## Table of Poisson's ratio and formation energy, crystals with the cubic perovskite structure

Below are 9 crystals with the cubic perovskite structure. For each, Poisson's ratio and formation energy were calculated with LDA, using VASP.

```
crystal,Poisson's ratio,formation energy (eV/atom)
SrZrO3,0.264,-3.656
BaTiO3,0.236,-3.527
ZrSnO3,0.307,-2.669
NaMoO3,0.294,-2.407
TiBiO3,0.391,-2.382
TiGeO3,0.307,-2.363
RbAgF3,0.376,-2.062
NaMoS3,0.352,-0.590
NaMoSe3,0.365,-0.253
```

Where the formation energy is higher, the Poisson's ratio is mostly higher too. NaMoS3 and TiBiO3 break the trend. The formation energy is higher for NaMoS3 (−0.590 eV/atom) than for TiBiO3 (−2.382 eV/atom). The Poisson's ratio is lower for NaMoS3 (0.352) than for TiBiO3 (0.391). The Poisson's ratio is highest for TiBiO3 (0.391) and lowest for BaTiO3 (0.236). In the series NaMoO3 0.294, NaMoS3 0.352, NaMoSe3 0.365, one element changes down its group. The Poisson's ratio rises at every step.